### Results for crystals of three elements: elastic constant C44 and volume per atom

For 9 crystals of three elements I calculated the elastic constant C44 and volume per atom with PET-OMat-S, using UPET. The results are in the table.

| crystal | structure | C44 (GPa) | volume per atom (Å³) |
|---|---|---|---|
| ZnCdO2 | P-4m2 | 43.24 | 14.55 |
| Ti3AlCu2 | P4/mmm | 77.47 | 14.98 |
| Nb6CoRh | Pm-3 | 64.20 | 16.93 |
| TaFeSb | half-Heusler | 64.65 | 17.58 |
| CaTlF3 | cubic perovskite | 17.08 | 18.37 |
| TbLuTe2 | R-3m | 50.21 | 28.53 |
| Pb5Se4S | R-3m | 36.93 | 29.41 |
| GeSnPb2 | P3m1 | 6.95 | 35.30 |
| BaSrSn | half-Heusler | 8.54 | 46.77 |

There was a general tendency for a higher elastic constant C44 to go with a smaller volume per atom. This did not hold for TaFeSb compared with ZnCdO2. With a higher elastic constant C44 of 64.65 GPa against 43.24 GPa, TaFeSb still had a larger volume per atom, 17.58 Å³ against 14.55 Å³.